# Crystals that contain lithium: Young's modulus, effective electron mass and effective hole mass

Each row is one of 7 crystals that contain lithium, with its calculated Young's modulus, effective electron mass and effective hole mass. The method was LDA, and the program was the unnamed code.

| crystal | structure | Young's modulus (GPa) | electron mass (mₑ) | hole mass (mₑ) |
|---|---|---|---|---|
| Li3PSe2S2 | Fmm2 | 29.77 | 1.29 | 1.0 |
| Na2Li2TaNb3O12 | R3 | 177.82 | 1.24 | 2.4 |
| Li3PSe3S | Cm | 27.59 | 1.10 | 0.9 |
| Li3PSe4 | I-42m | 24.88 | 0.95 | 0.9 |
| Li8GeO6 | P6_3cm | 142.31 | 0.64 | 2.2 |
| Li8SnO6 | P6_3cm | 116.40 | 0.61 | 1.9 |
| LiBiSO | P4/nmm | 109.90 | 0.26 | 0.9 |

Sort the rows by Young's modulus, and the effective hole mass mostly rises along with it. LiBiSO and Li3PSe2S2 go against this. LiBiSO has the higher Young's modulus (109.90 GPa against 29.77 GPa) but the smaller effective hole mass (0.9 mₑ against 1.0 mₑ). The mean Young's modulus is 27.41 GPa for the 3 crystals that contain selenium, and 136.61 GPa for the rest. No crystal in the table exceeds Na2Li2TaNb3O12 in Young's modulus, at 177.82 GPa. None falls below Li3PSe4, at 24.88 GPa.